This table collects 6 crystals of space group I-42m together with their lattice parameter c and band gap. The values come from calculations with r2SCAN, run in the unnamed code.

| crystal | c (Å) | band gap (eV) |
|---|---|---|
| HfSn3O8 | 10.731 | 2.51 |
| Cu2ZnSnS4 | 10.853 | 0.33 |
| Zr3SnO8 | 10.542 | 4.46 |
| ZnAg2SnS4 | 12.201 | 0.67 |
| ZrSn3O8 | 10.774 | 2.56 |
| Hf3SnO8 | 10.489 | 4.45 |

Crystals with a larger band gap mostly have a smaller lattice parameter c. Zr3SnO8 and Hf3SnO8 go against this. With 4.46 eV, Zr3SnO8 has the larger band gap (for Hf3SnO8 it is 4.45 eV), but the lattice parameter c of Zr3SnO8, 10.542 Å, is larger than that of Hf3SnO8, 10.489 Å. The largest lattice parameter c belongs to ZnAg2SnS4 (12.201 Å), and the smallest to Hf3SnO8 (10.489 Å).